## Crystals of space group Cm that contain oxygen: net spin moment per atom and mean nearest-neighbour distance

The table lists net spin moment per atom and mean nearest-neighbour distance for 12 crystals of space group Cm that contain oxygen, calculated with PBEsol in the unnamed code.

| crystal | net moment per atom (μB) | mean nearest-neighbour distance (Å) |
|---|---|---|
| MgCoCu2O4 | 0.000 | 1.91 |
| MgCoSn2O4 | 0.000 | 2.05 |
| Zn4Cd3CuO8 | 0.063 | 2.00 |
| TiNb2MoO8 | 0.105 | 1.91 |
| HfTiV2O8 | 0.167 | 1.84 |
| ZrTiV2O8 | 0.167 | 1.84 |
| TiNb2VO8 | 0.177 | 1.89 |
| TiTaV2O8 | 0.250 | 1.86 |
| TiV2MoO8 | 0.285 | 1.84 |
| NbV3O8 | 0.333 | 1.84 |
| VMn2PO7 | 0.909 | 1.69 |
| NbVMn2O7 | 0.909 | 1.83 |

With almost equal mean nearest-neighbour distances, 1.84 Å and 1.83 Å, NbV3O8 and NbVMn2O7 still differ clearly in net spin moment per atom: 0.333 μB against 0.909 μB. As mean nearest-neighbour distance rises, net spin moment per atom mostly falls. Against this tendency, the mean nearest-neighbour distance of TiTaV2O8 exceeds that of HfTiV2O8 (1.86 Å against 1.84 Å), while its net spin moment per atom is larger: 0.250 μB against 0.167 μB. The 8 entries that contain vanadium average 0.400 μB in net spin moment per atom, against 0.042 μB for all other entries.